The table below lists effective electron mass, minimum direct gap and effective hole mass for 6 crystals that contain molybdenum. All values were calculated with r2SCAN in VASP 6.6.1. The crystal structures were relaxed beforehand with PBEsol.

| crystal | structure | electron mass (mₑ) | minimum direct gap (eV) | hole mass (mₑ) |
|---|---|---|---|---|
| BaSrWMoO8 | I-4 | 2.4 | 4.491 | 2.77 |
| SrMoO4 | I4_1/a | 2.5 | 4.100 | 2.47 |
| NaLaMoO5 | P4/nmm | 7.8 | 3.479 | 2.16 |
| MoPbO4 | I4_1/a | 1.0 | 3.000 | 1.30 |
| BaMo2Se2O11 | Cmc2_1 | 2.2 | 2.822 | 3.66 |
| CrMoO6 | Amm2 | 0.9 | 2.220 | 1.46 |

Sorting by effective electron mass roughly sorts by minimum direct gap too. A larger effective electron mass mostly means a larger minimum direct gap. Compare NaLaMoO5 and BaSrWMoO8. Effective electron mass: 7.8 mₑ and 2.4 mₑ. Minimum direct gap: 3.479 eV and 4.491 eV. So NaLaMoO5 has the larger effective electron mass but the smaller minimum direct gap. NaLaMoO5 has the largest effective electron mass in the table, at 7.8 mₑ. CrMoO6 has the smallest, at 0.9 mₑ.